**Table of band gap and volume per atom for crystals that contain selenium**

For 9 crystals that contain selenium, the band gap and volume per atom were calculated with r2SCAN in VASP 6.6.1 and are given below.

```
crystal       structure  band gap (eV)  volume per atom (Å³)
LaCu2BiSe2O2       P4mm          0.444                 17.76
MgPbSe2            R-3m          1.071                 24.90
ZnCd4Se2S3          R3m          1.047                 25.57
AgTe2Se          I4/mmm          0.000                 25.89
ZrHfSe4           I-4m2          0.311                 26.73
Ca2HfSe4         I4/mmm          0.217                 27.90
HgSe           wurtzite          0.000                 29.73
SnPb3Te2Se2        Pmmm          0.000                 31.79
TaSbSe5            I4mm          0.000                 47.49
```

Crystals with a larger band gap tend to have a smaller volume per atom. The trend does not hold for Ca2HfSe4 compared with AgTe2Se. With a band gap of 0.217 eV against 0.000 eV, Ca2HfSe4 still has the larger volume per atom, 27.90 Å³ against 25.89 Å³.